Crystals that contain indium: calculated elastic constant C13 and Young's modulus

The table below lists the elastic constant C13 and Young's modulus of 8 crystals that contain indium, all calculated with PET-MAD-S 1.6 in UPET.

| crystal | structure | C13 (GPa) | Young's modulus (GPa) |
|---|---|---|---|
| GaIn2AsP2 | P-3m1 | 51.5 | 48 |
| AlIn2As3 | I-4m2 | 47.7 | 77 |
| GaIn2As3 | P3m1 | 31.7 | 74 |
| Ga3In2AuSb6 | P3m1 | 31.7 | 50 |
| In4Sb2AsP | R3m | 30.7 | 58 |
| Ga4InSb3As2 | R3m | 27.4 | 75 |
| GaIn2Sb3 | P3m1 | 24.5 | 59 |
| InAuS2 | P3m1 | 15.5 | 27 |

AlIn2As3 gave the highest Young's modulus of all the crystals listed (77 GPa), and InAuS2 gave the lowest Young's modulus (27 GPa). No clear connection between the Young's modulus and the elastic constant C13 was found in this set. Averaged over the 5 crystals that contain arsenic, the Young's modulus was 66 GPa. For the other crystals, the mean was 45 GPa. The results did not tell us which of these crystals can actually be made, and some of them have so far existed only on paper.